### Mean nearest-neighbour distance, minimum direct gap and lattice parameter c for crystals of space group I-4 that contain nitrogen

Listed here are 6 crystals of space group I-4 that contain nitrogen with their mean nearest-neighbour distance, minimum direct gap and lattice parameter c. All values were calculated with LDA in Quantum ESPRESSO.

\begin{tabular}{lrrr}
\hline
crystal & mean nearest-neighbour distance (Å) & minimum direct gap (eV) & c (Å) \\
\hline
Hf5SiN8 & 1.922 & 1.8 & 6.524 \\
SiGe5N8 & 1.794 & 2.6 & 6.667 \\
TiSi5N8 & 1.739 & 2.7 & 6.488 \\
ZrSi5N8 & 1.747 & 3.4 & 6.536 \\
HfSi5N8 & 1.743 & 3.5 & 6.522 \\
Si5GeN8 & 1.735 & 3.9 & 6.493 \\
\hline
\end{tabular}

The lattice parameter c ranges from 6.488 Å for TiSi5N8 to 6.667 Å for SiGe5N8. In general, a larger mean nearest-neighbour distance goes with a larger lattice parameter c in this table, though not in every case.

For Hf5SiN8 and SiGe5N8, the tendency is reversed. Although Hf5SiN8 has the larger mean nearest-neighbour distance (1.922 Å against 1.794 Å), its lattice parameter c of 6.524 Å is smaller than that of SiGe5N8, 6.667 Å. The lattice parameter c shows no steady trend along TiSi5N8 6.488 Å, ZrSi5N8 6.536 Å, HfSi5N8 6.522 Å, where a single element is replaced by the next one down its group.